# Longitudinal speed of sound, transverse speed of sound, Poisson's ratio and lattice parameter a of crystals of space group P6_3mc that contain carbon

Each row is one of 7 crystals of space group P6_3mc that contain carbon, and the columns give its longitudinal speed of sound, transverse speed of sound, Poisson's ratio and lattice parameter a as calculated with SevenNet-l3i5 using SevenNet 0.13.0.

```
crystal,longitudinal speed of sound (km/s),transverse speed of sound (km/s),Poisson's ratio,a (Å)
HfSiC2,5.78,2.75,0.353,3.368
ZrSiC2,6.88,3.23,0.359,3.345
SiSnC2,7.17,4.11,0.254,3.330
TaSiC2,5.92,2.94,0.337,3.232
TiSiC2,8.30,4.01,0.348,3.229
VSiC2,9.02,4.08,0.372,3.064
MoSiC2,8.19,3.47,0.391,3.045
```

In most cases a crystal with a larger lattice parameter a than another has a lower longitudinal speed of sound. An exception is ZrSiC2: its lattice parameter a is larger than that of TaSiC2 (3.345 Å against 3.232 Å), yet its longitudinal speed of sound is higher (6.88 km/s against 5.92 km/s). A series in which one element moves down its group shows the lattice parameter a increasing at every step: TiSiC2 3.229 Å, ZrSiC2 3.345 Å, HfSiC2 3.368 Å.